Comparing volume per atom and density across crystals of space group P2/m

We calculated the volume per atom and density of 13 crystals of space group P2/m with rev-vdW-DF2. The calculations were run in VASP 6.6.1. The results are in the table. The mean atomic mass is not a calculated result. It follows from the formula.

| crystal | volume per atom (Å³) | density (g/cm³) | mean atomic mass (u) |
|---|---|---|---|
| ZrHfTi2Te8 | 28.1 | 6.8 | 115.52 |
| HfVTe2S2 | 23.3 | 6.5 | 91.46 |
| Zr2TiWSe8 | 22.6 | 6.4 | 87.16 |
| NbFeSe4 | 20.3 | 6.3 | 77.44 |
| TiSnTe4 | 29.9 | 6.3 | 112.83 |
| MoSnSe4 | 23.5 | 6.3 | 88.42 |
| Al2CuAg | 15.2 | 6.2 | 56.34 |
| CdPbI4 | 39.2 | 5.8 | 137.87 |
| GeSnSe4 | 24.5 | 5.7 | 84.54 |
| MnTeS | 20.9 | 5.7 | 71.53 |
| Zr2TeSeS2 | 25.3 | 5.0 | 75.52 |
| MoSnS4 | 20.6 | 4.6 | 57.15 |
| NbFeS4 | 17.5 | 4.4 | 46.17 |

The highest density belongs to ZrHfTi2Te8, with 6.8 g/cm³. The lowest density belongs to NbFeS4, with 4.4 g/cm³. The mean atomic mass and the density tend to rise together. A crystal with a higher mean atomic mass usually has a higher density too. An exception is CdPbI4. Its mean atomic mass is higher than that of Zr2TiWSe8, at 137.87 u against 87.16 u. Its density is lower, though, at 5.8 g/cm³ against 6.4 g/cm³. CdPbI4 is less dense than Zr2TiWSe8 even with heavier atoms. Its volume per atom is larger. It is 39.2 Å³ for CdPbI4 and 22.6 Å³ for Zr2TiWSe8. Zr2TeSeS2 and Al2CuAg are also an exception. Zr2TeSeS2 has the higher mean atomic mass (75.52 u against 56.34 u), but its density is lower (5.0 g/cm³ against 6.2 g/cm³). Heavier atoms do not make Zr2TeSeS2 denser than Al2CuAg. Its atoms take up more room, with 25.3 Å³ per atom against 15.2 Å³. So its density is lower. 5 crystals in the table contain sulfur. Their mean density is 5.2 g/cm³. The other crystals have a mean density of 6.2 g/cm³. Compare Al2CuAg and MoSnS4. Their mean atomic mass is nearly equal, at 56.34 u and 57.15 u. Their density differs clearly, at 6.2 g/cm³ and 4.6 g/cm³.